For 20 crystals that contain calcium, the following table gives the density of states near the Fermi level and mean nearest-neighbour distance as calculated with AM05 in SIESTA 5.4.2. The mean atomic mass is not a result of the calculations. It follows directly from the formula.

```
crystal       structure  DOS within 0.2 eV of the Fermi level (states/eV per atom)  mean nearest-neighbour distance (Å)  mean atomic mass (u)
CaCuSb         P6_3/mmc                                                       0.10                                 2.79                    75
CaAl2Ge2          P-3m1                                                       0.12                                 2.64                    48
CaCuP          P6_3/mmc                                                       0.14                                 2.55                    45
SrCaSn2Se6         Imm2                                                       0.17                                 2.79                    84
CaCd2S3            Cmmm                                                       0.17                                 2.59                    60
CaGe2              R-3m                                                       0.19                                 2.73                    62
CaSnPb2          P4/mmm                                                       0.35                                 3.42                   143
CaSbBr             Fdd2                                                       0.36                                 2.94                    81
CaCd2            I4/mmm                                                       0.42                                 3.07                    88
CaGe2Sn          P4/mmm                                                       0.42                                 3.12                    76
CaCu5            P6/mmm                                                       0.42                                 2.54                    60
CaIn2Sn          P4/mmm                                                       0.46                                 3.25                    97
CaAl2            I4/mmm                                                       0.46                                 2.91                    31
CaCo2Ge2         I4/mmm                                                       0.46                                 2.46                    61
CaAl2       cubic Laves                                                       0.46                                 2.96                    31
CaPd2Ge2         I4/mmm                                                       0.51                                 2.65                    80
CaTl2Sn          P4/mmm                                                       0.52                                 3.35                   142
CaCoNiAs2         I-4m2                                                       0.82                                 2.49                    62
CaCoNiBi2         I-4m2                                                       0.93                                 2.74                   115
CaMg               R-3m                                                       1.01                                 3.48                    32
```

The density of states near the Fermi level ranges from 0.10 states/eV per atom for CaCuSb up to 1.01 states/eV per atom for CaMg. For these crystals, the density of states near the Fermi level and the mean nearest-neighbour distance appear to vary independently of each other. If we split the table, the 3 crystals that contain cobalt come to a mean density of states near the Fermi level of 0.74 states/eV per atom, against 0.37 states/eV per atom for all others.